On the elastic constant C11, volume per atom and elastic constant C44 of crystals that contain nickel

In the table that follows, 9 crystals that contain nickel are listed together with their elastic constant C11, volume per atom and elastic constant C44, as calculated with MACE-MPA-0 in MACE 0.3.16.

```
crystal	structure	C11 (GPa)	volume per atom (Å³)	C44 (GPa)
InNiSn	I4/mmm	107	20.1	13.2
NiSnSb	half-Heusler	140	21.8	6.1
HfZn5Ni	P4/mmm	154	16.0	72.8
NiAu3	Cu3Au type	167	16.3	46.6
LaNiBP	P4/nmm	171	16.7	19.7
TiFeNiRe	P4mm	202	13.1	84.9
V6NiCu	Pm-3	226	12.8	49.7
Fe2CoNi2	I4mm	289	11.4	119.4
AlNiRuMo	P4mm	324	13.5	103.1
```

Of all entries, the volume per atom of NiSnSb is the largest, with 21.8 Å³. The volume per atom of Fe2CoNi2 is the smallest, with 11.4 Å³. A tendency is seen for the volume per atom to decrease as the elastic constant C44 increases: crystals with a higher elastic constant C44 mostly show a smaller volume per atom. An exception is provided by AlNiRuMo and V6NiCu. The elastic constant C44 is higher for AlNiRuMo, at 103.1 GPa compared with 49.7 GPa, yet the volume per atom of AlNiRuMo is larger, at 13.5 Å³ compared with 12.8 Å³.